This section collects mean nearest-neighbour distance and work function for 16 films that contain silicon. All values are my own PBE results from the unnamed code.

| crystal | crystal structure | film | mean nearest-neighbour distance (Å) | work function (eV) |
|---|---|---|---|---|
| MoSiC2(11-20) | P3m1 | 7.8 Å | 1.897 | 4.56 |
| Si2GeC(100) | Pmn2_1 | 5.0 Å | 2.002 | 4.98 |
| Si4Ge2SnC3(11-20) | R3m | 7.0 Å | 2.052 | 4.54 |
| Ir3Si2C(100) | – | 8 Å, C at the surface | 2.203 | 5.24 |
| CoNiSi2(001) | P2_1 | 13.4 Å | 2.318 | 4.75 |
| Ni3W2Si(10-10) | P6_3/mmc | 8.2 Å | 2.420 | 4.73 |
| Ru4Si2GeSn(100) | – | 10 Å, Sn at the surface | 2.459 | 4.35 |
| WMo3Si2Ge2(100) | – | 10 Å, W at the surface | 2.519 | 4.36 |
| W2MoSi6(100) | Fmmm | 9.1 Å | 2.535 | 4.31 |
| W2Si3Ge(010) | Amm2 | 6.9 Å | 2.543 | 4.33 |
| CaSi2(11-20) | R-3m | 9.7 Å | 2.553 | 3.64 |
| Ti2Si3Ge(100) | C2 | 8.5 Å | 2.555 | 4.20 |
| HfSi(100) | – | 14 Å, Hf at the surface | 2.570 | 2.76 |
| Zr3VRu3Si2(10-10) | P-62m | 17.2 Å | 2.595 | 3.47 |
| Ta3SiGe5(001) | C2 | 20.3 Å | 2.614 | 4.43 |
| SrSi2(001) | P4_132 | 9.8 Å | 2.649 | 3.58 |

I find the largest value of mean nearest-neighbour distance for SrSi2(001), 2.649 Å, and the smallest for MoSiC2(11-20), 1.897 Å. As a rule, a larger work function goes with a smaller mean nearest-neighbour distance here, with some exceptions. The tendency does not hold for Ta3SiGe5(001) and W2MoSi6(100). Although Ta3SiGe5(001) has the larger work function, 4.43 eV compared with 4.31 eV, its mean nearest-neighbour distance of 2.614 Å is larger than the 2.535 Å of W2MoSi6(100).